**Table of density and formation energy for crystals of space group F-43m that contain molybdenum**

The table lists the density and formation energy of 16 crystals of space group F-43m that contain molybdenum, calculated with PBE in VASP. Unlike the other columns, the mean atomic mass needs no calculation beyond the formula.

```
crystal	density (g/cm³)	mean atomic mass (u)	formation energy (eV/atom)
NbNiWMo	11.69	107.8	0.1029
TiNiWMo	10.86	96.6	-0.0513
AlCuWMo	10.32	92.6	0.1662
CoNi2Mo	9.42	68.1	0.0828
TiTaAlMo	8.87	87.9	-0.2227
AlCoMo2	8.16	69.5	-0.0415
LaMgTlMoO6	7.22	56.0	-2.2873
TiNbAlMo	6.65	65.9	-0.2378
FeMo4Se8	6.63	82.4	-0.4700
BaHfMoO6	6.43	56.4	-2.7254
AlMo4Se8	6.38	80.2	-0.6276
RbLaMgMoO6	5.70	44.1	-2.4649
MoSBr	5.42	69.3	-0.8197
KLaMgMoO6	5.22	39.4	-2.5179
NaLaMgMoO6	5.15	37.8	-2.5119
MoBrO	4.70	64.0	-0.8357
```

The highest density in the table belongs to NbNiWMo (11.69 g/cm³), the lowest to MoBrO (4.70 g/cm³). As a rule, a higher formation energy goes with a higher density, though not in every case. MoBrO and BaHfMoO6 do not fit. The formation energy is higher for MoBrO (−0.8357 eV/atom against −2.7254 eV/atom), while the density of MoBrO is lower (4.70 g/cm³ against 6.43 g/cm³). Averaged over the 3 crystals that contain tungsten, the density is 10.96 g/cm³. For the remaining crystals it is 6.61 g/cm³. Replacing one element by the next one down its group raises the density each time: NaLaMgMoO6 5.15 g/cm³, KLaMgMoO6 5.22 g/cm³, RbLaMgMoO6 5.70 g/cm³.